Calculations with SIESTA 5.4.2 at the PBE level furnish the effective hole mass and band gap of the 6 crystals that contain zirconium collected in the following table. Before these calculations, the structures were relaxed using LDA. The mean atomic mass requires no calculation, being determined by the composition.

| crystal | structure | mean atomic mass (u) | hole mass (mₑ) | band gap (eV) |
|---|---|---|---|---|
| ZrSnPb2O6 | R3m | 72.03 | 0.84 | 3.012 |
| NaLaZr2O6 | Cm | 44.03 | 1.43 | 3.349 |
| ZrHfSiGeO8 | P-1 | 41.54 | 1.71 | 1.461 |
| ZrSi5N8 | Pm | 24.55 | 1.17 | 2.645 |
| ZrHfNi2Sn2 | R3m | 104.09 | 0.63 | 0.524 |
| ZrTi2GeO8 | Cm | 32.30 | 2.38 | 2.572 |

Of the crystals in the table, NaLaZr2O6 has the largest band gap, at 3.349 eV, and ZrHfNi2Sn2 the smallest, at 0.524 eV. The band gap does not appear to follow the mean atomic mass in any consistent way here.